A survey of volumes per atom in crystals that contain magnesium

Calculations with PET-OMat-S in UPET 0.3.1 supplied the volumes per atom for the 14 crystals that contain magnesium listed here. No calculation was needed for the mean atomic mass, which is fixed by the composition of each crystal.

| crystal | structure | volume per atom (Å³) | mean atomic mass (u) |
|---|---|---|---|
| MgTiO3 | R3m | 12.10 | 24.0 |
| Mg3Sc2N4 | C2/c | 12.75 | 24.3 |
| Mg3ZnO4 | P4/mmm | 9.79 | 25.3 |
| MgZn3O4 | Cc | 12.36 | 35.6 |
| CaMgWMoO8 | I-4 | 12.43 | 39.3 |
| Mg3As2 | Pn-3m | 24.07 | 44.6 |
| YMg2 | P6_3/mmc | 25.94 | 45.8 |
| Mg2TaO3 | Immm | 10.31 | 46.3 |
| Mg3Cd | P6_3/mmc | 21.86 | 46.3 |
| Li2Mg2BiAs | P4mm | 20.59 | 57.7 |
| Mg4ZnTe3S2 | R3m | 28.69 | 61.0 |
| MgZnSe2 | P4/mmm | 20.18 | 61.9 |
| GdMg2 | cubic Laves | 26.70 | 68.6 |
| MgIn3 | Cu3Au type | 25.28 | 92.2 |

As a rule, though not without exceptions, the volume per atom rises with the mean atomic mass. One departure from the rule concerns MgZnSe2 and YMg2. Although MgZnSe2 has the higher mean atomic mass (61.9 u, compared with 45.8 u), its volume per atom of 20.18 Å³ is smaller than the 25.94 Å³ of YMg2. Although their mean atomic masses are almost equal (45.8 u for YMg2, 46.3 u for Mg2TaO3), the two differ markedly in volume per atom, at 25.94 Å³ and 10.31 Å³. The volume per atom ranges from 9.79 Å³ for Mg3ZnO4 to 28.69 Å³ for Mg4ZnTe3S2.